We calculate the maximum atomic spin moments of 11 crystals of space group Pmm2 with PBEsol, running VASP, and collect the results in this table. A prior relaxation with PBE provides the crystal structures for these calculations. The mean atomic mass column needs only the formula of each crystal, not a calculation.

```
crystal       max. spin moment of an atom (μB)  mean atomic mass (u)
TaCo8NiW2                                 0.00                  89.9
TaCo8NiMo2                                0.00                  75.3
Cd2CuSnO4                                 0.51                  58.9
TiVW2O10                                  0.52                  44.7
Ti2TaCo8Ni                                1.08                  67.2
CoNiCuRh                                  1.84                  71.0
Co2NiRh                                   1.84                  69.9
Ta3Mn3Sb2                                 2.39                 118.9
AlGaCo2Ag2O6                              2.54                  43.9
FeNiPdPt                                  3.16                 104.0
MnFe2Co7Pt2                               3.31                  80.8
```

- The maximum atomic spin moment varies without any clear dependence on the mean atomic mass.
- For the 4 crystals that contain tantalum, the maximum atomic spin moment averages 0.87 μB, compared with 1.96 μB for the rest.
- TiVW2O10 and AlGaCo2Ag2O6 have nearly the same mean atomic mass (44.7 u and 43.9 u) but clearly different maximum atomic spin moments (0.52 μB and 2.54 μB).